Point defects in crystals that contain sulfur: calculated outward shift of the neighbours and defect formation energy

The outward shift of the neighbours and defect formation energy given below for 16 point defects in crystals that contain sulfur were obtained from PBE calculations performed with the unnamed code.

\begin{tabular}{lrrrr}
\hline
crystal & crystal structure & defect & mean outward shift of neighbours (Å) & defect formation energy (eV) \\
\hline
W2MoSeS5 & – & S-on-W antisite (next to 5 S and 1 Se), sheet, cell of 27 atoms & 0.05 & 5.750 \\
PbS & rock salt & S-on-Pb antisite, cell of 32 atoms & 0.03 & 4.046 \\
Cr2CdS4 & spinel & Cr vacancy, cell of 27 atoms & 0.18 & 3.872 \\
Cd4SeS3 & P3m1 & Cd vacancy (site 1 of 4), cell of 31 atoms & -0.08 & 3.769 \\
Cr4AlCuS8 & F-43m & Cr vacancy, cell of 27 atoms & 0.07 & 3.056 \\
Mo6SnS8 & R-3 & Sn-on-Mo antisite, cell of 30 atoms & 0.11 & 2.956 \\
SnS2 & I-42d & Sn vacancy, cell of 29 atoms & -0.77 & 2.254 \\
TaSn2Se3S3 & – & Sn vacancy (next to 2 S and 4 Se), sheet, cell of 26 atoms & 0.01 & 2.243 \\
Na2AgBi3S6 & C2/m & Ag-on-Na antisite, cell of 24 atoms & -0.06 & 2.148 \\
CdHgSeS & P3m1 & Se-on-Hg antisite, cell of 36 atoms & 0.08 & 1.609 \\
KCrP2S7 & C2 & P-on-S antisite (site 3 of 4), cell of 33 atoms & 0.01 & 1.483 \\
TiSeS & – & Se vacancy, sheet, cell of 35 atoms & 0.35 & 1.267 \\
MnS & R-3m & Mn vacancy, cell of 27 atoms & 0.14 & 0.955 \\
WMoS4 & – & W-on-Mo antisite, sheet, cell of 36 atoms & 0.00 & 0.191 \\
CdHgTeS & P3m1 & Te-on-S antisite, cell of 36 atoms & 0.20 & -0.006 \\
Zn3CdSeS3 & Cm & Zn-on-Cd antisite, +1.6\% biaxial strain in the (001) plane, cell of 32 atoms & -0.14 & -0.208 \\
\hline
\end{tabular}

Across the table, the outward shift of the neighbours is largest for the Se vacancy in TiSeS (0.35 Å) and smallest for the Sn vacancy in SnS2 (−0.77 Å). The defect formation energy and the outward shift of the neighbours do not appear to be correlated in any obvious way for these crystals. Defect energies are reported for neutral defects, with atoms exchanged with the pure elements.